### The band gap and net spin moment per atom of crystals that contain chromium

The table below lists the band gap and net spin moment per atom of 12 crystals that contain chromium. I calculated all values with HSE06 in the unnamed code. I used crystal structures that had already been relaxed with r2SCAN.

| crystal | structure | band gap (eV) | net moment per atom (μB) |
|---|---|---|---|
| CrTe | NiAs type | 0.0 | 2.000 |
| Cr2CoO4 | spinel | 4.1 | 1.286 |
| Cr2CdS4 | spinel | 2.0 | 0.857 |
| ZnCr2S4 | spinel | 1.7 | 0.857 |
| CsCrS2 | R-3m | 2.4 | 0.750 |
| Ca2Cr2O5 | Pbam | 1.7 | 0.667 |
| CrAg2O2 | P-3m1 | 0.0 | 0.584 |
| CrIn2F4 | I4/mmm | 0.0 | 0.539 |
| TaCrO4 | I4_1md | 3.7 | 0.500 |
| TiTa2CrO8 | Imm2 | 1.7 | 0.333 |
| Cr2FeTe4 | spinel | 0.0 | 0.325 |
| CrIn2TeO8 | Cmmm | 2.0 | 0.167 |

The net spin moment per atom tells me little about the band gap here. The two do not seem to be related in any clear way.